The table below lists the longitudinal speed of sound, shear modulus, volume per atom and bulk modulus of 11 crystals of space group C2, calculated with PET-OMAD-S in UPET 0.3.1.

| crystal | longitudinal speed of sound (km/s) | shear modulus (GPa) | volume per atom (Å³) | bulk modulus (GPa) |
|---|---|---|---|---|
| SiGeSe2S2 | 3.2 | 13 | 24.3 | 21 |
| Li2In4Bi2SeS3 | 3.1 | 12 | 27.4 | 35 |
| Pb3As2O8 | 2.9 | 22 | 15.3 | 35 |
| AlGa3Ag4S8 | 4.6 | 20 | 20.9 | 69 |
| Al3GaAg4S8 | 4.8 | 19 | 20.7 | 71 |
| TaSi5Ge6 | 4.8 | 27 | 22.0 | 76 |
| Zn2Si2AsP3 | 6.3 | 50 | 19.3 | 85 |
| ZrHfTi2Si4Ge4 | 5.9 | 86 | 15.8 | 123 |
| Cu3Au2Sn | 3.6 | 26 | 15.0 | 130 |
| Si3GeSnC3 | 7.6 | 97 | 13.8 | 146 |
| TiTaSi3Ge | 6.4 | 112 | 14.5 | 153 |

As a rule, though not in every case, the longitudinal speed of sound is higher where the shear modulus is higher. The tendency does not hold for Cu3Au2Sn and Al3GaAg4S8. The shear modulus is 26 GPa for Cu3Au2Sn and 19 GPa for Al3GaAg4S8, while the longitudinal speed of sound is 3.6 km/s and 4.8 km/s respectively, so the longitudinal speed of sound of Cu3Au2Sn is lower. The highest longitudinal speed of sound in the table belongs to Si3GeSnC3, at 7.6 km/s, and the lowest to Pb3As2O8, at 2.9 km/s. Averaged over the 6 crystals that contain silicon, the longitudinal speed of sound is 5.7 km/s. The remaining crystals average 3.8 km/s.